Table of density, minimum direct gap and mean nearest-neighbour distance for crystals that contain molybdenum

The table lists the density, minimum direct gap and mean nearest-neighbour distance of 11 crystals that contain molybdenum, calculated with PBE+D3(BJ) in VASP 6.6.1.

\begin{tabular}{lrrr}
\hline
crystal & density (g/cm³) & minimum direct gap (eV) & mean nearest-neighbour distance (Å) \\
\hline
Mo2TeSe2S (P2\_1/m) & 6.81 & 1.2 & 2.492 \\
Mo2SeS3 (Pmm2) & 5.68 & 1.2 & 2.419 \\
Mo2SeS3 (R3m) & 5.73 & 1.3 & 2.421 \\
Mo4TeSe3S4 (P3m1) & 6.40 & 0.5 & 2.462 \\
Mo2TeS3 (Cm) & 6.04 & 1.3 & 2.450 \\
MoTe4Br (P-1) & 6.55 & 0.7 & 2.766 \\
Mo2TeS3 (Imm2) & 6.00 & 0.7 & 2.450 \\
Ta2Mo2O11 (R-3m) & 5.15 & 2.6 & 1.814 \\
WMoSe4 (P-3m1) & 8.33 & 1.3 & 2.532 \\
Mo4Te3Se5 (Cm) & 7.49 & 0.9 & 2.575 \\
WMoS4 (Pmmn) & 6.51 & 1.4 & 2.402 \\
\hline
\end{tabular}

Crystals with a larger mean nearest-neighbour distance tend to have a higher density as well, though not without exception. An exception can be seen in Mo2TeS3 (Imm2) and WMoS4. With a mean nearest-neighbour distance of 2.450 Å against 2.402 Å, Mo2TeS3 (Imm2) has the larger mean nearest-neighbour distance, and still its density is lower: 6.00 g/cm³ against 6.51 g/cm³ for WMoS4. Of the crystals in the table, MoTe4Br has the largest mean nearest-neighbour distance (2.766 Å) and Ta2Mo2O11 has the smallest mean nearest-neighbour distance (1.814 Å).